# Minimum direct gaps for a set of crystals of three elements

The table below lists the minimum direct gaps of 14 crystals of three elements, as calculated with RPBE in VASP. The geometries were not optimized anew: they had been relaxed beforehand with PBEsol. The mean atomic mass is given for reference. It is determined by the formula rather than by the calculations.

```
crystal    structure  minimum direct gap (eV)  mean atomic mass (u)
AlBN2         Pmn2_1                    4.578                 16.45
ZrTiO4         P-4m2                    2.455                 33.85
YScO3           C2/m                    3.933                 36.37
Ca2SnO4       P2_1/c                    2.822                 37.55
Ti2Ag5F13       C2/m                    1.876                 44.10
GaInO3          C2/m                    1.874                 46.51
BaSiN2          Cmce                    3.136                 48.36
Sn2Sb2O7       Fd-3m                    2.387                 53.90
Ge2TeSe         R-3m                    0.158                 87.96
BaIF          P4/nmm                    4.045                 94.41
Sc2Ge2Te5      P-3m1                    0.704                 97.02
Cd5Te3Se2      I-4m2                    0.714                110.28
BaNaBi         P-62m                    0.457                123.10
Pb5Se4S       I4/mmm                    0.325                138.39
```

In most cases, the crystals whose mean atomic mass is higher are those whose minimum direct gap is smaller. The tendency does not hold in every case. Compare BaIF and Ti2Ag5F13: the former has the higher mean atomic mass (94.41 u against 44.10 u), but its minimum direct gap is larger (4.045 eV against 1.876 eV). The mean minimum direct gap is 0.399 eV among the 3 crystals that contain selenium and 2.570 eV among the rest.